Calculated formation energy and mean nearest-neighbour distance for crystals that contain gallium

For this part of the report, 13 crystals that contain gallium were calculated with PET-MAD-S 1.6 in UPET 0.3.1, and their formation energy and mean nearest-neighbour distance are given in the table. The column with the mean atomic mass was added from the formulas and was not an output of the calculations.

```
crystal       structure  formation energy (eV/atom)  mean nearest-neighbour distance (Å)  mean atomic mass (u)
GaPb              I-4m2                       0.205                               2.9413                138.46
Ga3InSb4            R3m                      -0.220                               2.6742                101.38
AlGaBiAs           Pmm2                      -0.207                               2.5618                 95.15
NaGaTe2          I4/mcm                      -0.738                               2.8436                 86.98
GaInB2Sb4            Cm                       0.260                               2.4177                 86.65
AlGa2Sb2As        I-4m2                       0.068                               2.7295                 80.81
Li2GaAu           F-43m                      -0.521                               2.6759                 70.14
Al2Ga3InAs6        P31m                      -0.472                               2.4687                 68.96
Ca2GaAg            Amm2                      -0.395                               2.8887                 64.44
Al2Ga4Sb2PN3         Pm                      -0.294                               2.0746                 54.11
AlGa5As3N3           Pm                      -0.299                               2.1197                 53.53
AlGaInP3           Imm2                      -0.525                               2.4033                 50.74
YScAl3GaN6           C2                      -1.358                               2.0522                 30.71
```

When the crystals were compared, those with a larger mean nearest-neighbour distance mostly also had a higher mean atomic mass. The trend was broken by Ca2GaAg and AlGaBiAs: although the mean nearest-neighbour distance of Ca2GaAg (2.8887 Å) was larger than that of AlGaBiAs (2.5618 Å), its mean atomic mass (64.44 u) was lower than that of AlGaBiAs (95.15 u).